### Calculated change in volume per atom and distance to the site's neighbours of point defects in crystals that contain sodium

The following table contains calculated values of the change in volume per atom and distance to the site's neighbours for 10 point defects in crystals that contain sodium. The calculations were performed in VASP with PBEsol.

| crystal | crystal structure | defect | change in volume (%) | mean distance to neighbours (Å) |
|---|---|---|---|---|
| NaCoF4 | Cmmm | 25% O | -2.53 | 1.6174 |
| NaI | rock salt | 25% Te | -0.70 | 3.1887 |
| NaBiO3 | R-3 | Cd-doped, cell of 30 atoms | 0.14 | 2.3441 |
| Na2HgSn | F-43m | Au-doped, cell of 32 atoms | -1.56 | 3.0276 |
| Na2PdC2 | P-3m1 | P-doped, cell of 30 atoms | 3.80 | 1.5938 |
| NaCdP | P6_3mc | In-doped, cell of 24 atoms | -0.28 | 2.5998 |
| Na2LiF4 | spinel | 25% In | -0.03 | 2.0973 |
| NaCdSb | Pnma | 12.5% Te | 0.41 | 3.2127 |
| BaNaHfNbO6 | F-43m | Ta-doped, cell of 40 atoms | 0.06 | 1.9891 |
| NaAuTe | P6_3/mmc | Sb-doped, cell of 24 atoms | 0.73 | 2.6082 |

At 3.2127 Å, the distance to the site's neighbours of NaCdSb with 12.5% Te is the largest in this set. That of P-doped Na2PdC2, at 1.5938 Å, is the smallest. The change in volume per atom and the distance to the site's neighbours of these crystals do not appear to be related in any clear way.